The table below lists the surface energy and mean nearest-neighbour distance of 9 films that contain strontium, calculated with SevenNet-l3i5 in SevenNet 0.13.0.

| crystal | crystal structure | film | surface energy (J/m²) | mean nearest-neighbour distance (Å) |
|---|---|---|---|---|
| SrAu2(11-20) | P6/mmm | 12.0 Å | 0.549 | 2.97 |
| Na5SrCaP3(100) | I-4m2 | 5.0 Å | 0.295 | 2.85 |
| Ba2Sr2P2O(100) | I4/mmm | 7.2 Å | 0.604 | 2.82 |
| BaSrO2(110) | P4/mmm | 10.9 Å | 0.316 | 2.58 |
| SrZnAlSi2(11-20) | P3m1 | 6.2 Å | 0.798 | 2.56 |
| SrZnAsF(100) | P4/nmm | 4.1 Å | 0.493 | 2.45 |
| BaSrCuO3(100) | Pmmn | 7.4 Å | 0.924 | 2.12 |
| Sr2ZrTiO6(100) | I4/m | 8.4 Å | 0.974 | 2.07 |
| SrCu2O3(100) | Pmmn | 7.9 Å | 0.719 | 2.01 |

Crystals with a larger mean nearest-neighbour distance tend to have a lower surface energy, though the trend is not strict. Compare SrAu2(11-20) with BaSrO2(110). The former has the larger mean nearest-neighbour distance, 2.97 Å against 2.58 Å, but its surface energy is higher, 0.549 J/m² against 0.316 J/m². The mean nearest-neighbour distance ranges from 2.01 Å for SrCu2O3(100) to 2.97 Å for SrAu2(11-20). A near match in mean nearest-neighbour distance (2.85 Å for Na5SrCaP3(100), 2.82 Å for Ba2Sr2P2O(100)) does not carry over to the surface energy, which is 0.295 J/m² for Na5SrCaP3(100) and 0.604 J/m² for Ba2Sr2P2O(100).